# Fermi velocity and c-axis Drude plasma energy across crystals that contain niobium

Take 15 crystals that contain niobium. Their Fermi velocity and c-axis Drude plasma energy, as listed below, were obtained from r2SCAN calculations in the unnamed code.

| crystal | mean Fermi velocity (×10⁵ m/s) | c-axis Drude plasma energy (eV) |
|---|---|---|
| Nb2AlN (R-3m) | 2.783 | 2.19 |
| Nb2SiC (P-6m2) | 3.115 | 2.23 |
| NbVCO (P3m1) | 3.439 | 2.31 |
| Nb2AlC (R3m) | 5.225 | 2.36 |
| NbPd3 (I4/mmm) | 4.764 | 3.66 |
| NbRu2 (I4/mmm) | 4.638 | 3.75 |
| Nb2Si (CdI2 type) | 5.625 | 4.39 |
| HfNbC2 (P-3m1) | 5.833 | 4.45 |
| NbPd2 (I4/mmm) | 3.728 | 4.55 |
| TaNbAg2 (P4/mmm) | 5.015 | 5.17 |
| NbRe2 (I4/mmm) | 6.542 | 7.15 |
| NbIrRu2 (P4/mmm) | 4.898 | 7.46 |
| TaNb2 (I4/mmm) | 5.053 | 7.61 |
| NbRh (P4/mmm) | 6.374 | 7.79 |
| NbMo2 (CdI2 type) | 7.650 | 8.07 |

Now compare the Fermi velocity with the c-axis Drude plasma energy. Crystals whose Fermi velocity is higher mostly have a higher c-axis Drude plasma energy too. This is a tendency, not a strict rule. Nb2AlC and NbPd2 break the pattern. The Fermi velocity of Nb2AlC is higher: 5.225 ×10⁵ m/s against 3.728 ×10⁵ m/s. But its c-axis Drude plasma energy is lower: 2.36 eV against 4.55 eV.